Worked example: defect formation energy, maximum shift of a host atom and gap between filled and empty levels of tellurium vacancies in crystals that contain tellurium

Let us work through a set of 6 tellurium vacancies in crystals that contain tellurium. Their defect formation energy, maximum shift of a host atom and gap between filled and empty levels were calculated with CP2K 2026.2 at the optB88-vdW level and are listed below.

\begin{tabular}{lrrrrr}
\hline
crystal & crystal structure & defect & defect formation energy (eV) & max. shift of a host atom (Å) & gap between filled and empty levels (eV) \\
\hline
BiSb3Te6 & R3m & Te vacancy (site 2 of 6), cell of 29 atoms & 1.56 & 0.33 & 0.304 \\
BaTe & CsCl type & Te vacancy, cell of 31 atoms & 0.11 & 0.26 & 0.000 \\
GeSb2Te2Se2 & R3m & Te vacancy (next to 3 Sb), cell of 27 atoms & 1.48 & 0.37 & 0.144 \\
GeBi2Te4 & R-3m & Te vacancy (3-fold site), cell of 27 atoms & 1.56 & 0.41 & 0.449 \\
W3MoTe3Se5 & P3m1 & Te vacancy (site 1 of 3), cell of 35 atoms & 1.90 & 0.27 & 0.104 \\
WMoTe4 & P-6m2 & Te vacancy (next to 3 W), cell of 23 atoms & 2.87 & 0.30 & 0.107 \\
\hline
\end{tabular}

As a rule, gap between filled and empty levels and maximum shift of a host atom move together in this table. A larger gap between filled and empty levels tends to come with a larger maximum shift of a host atom, though not in every case. A departure from this is found for the Te vacancy in BiSb3Te6 and the Te vacancy in GeSb2Te2Se2. Although the gap between filled and empty levels of the Te vacancy in BiSb3Te6 is larger (0.304 eV versus 0.144 eV), its maximum shift of a host atom is smaller (0.33 Å versus 0.37 Å). If we sort by maximum shift of a host atom, the Te vacancy in GeBi2Te4 comes out on top with 0.41 Å and the Te vacancy in BaTe ends up last with 0.26 Å.

These are neutral defects, and the energies count atoms as exchanged with the pure elements.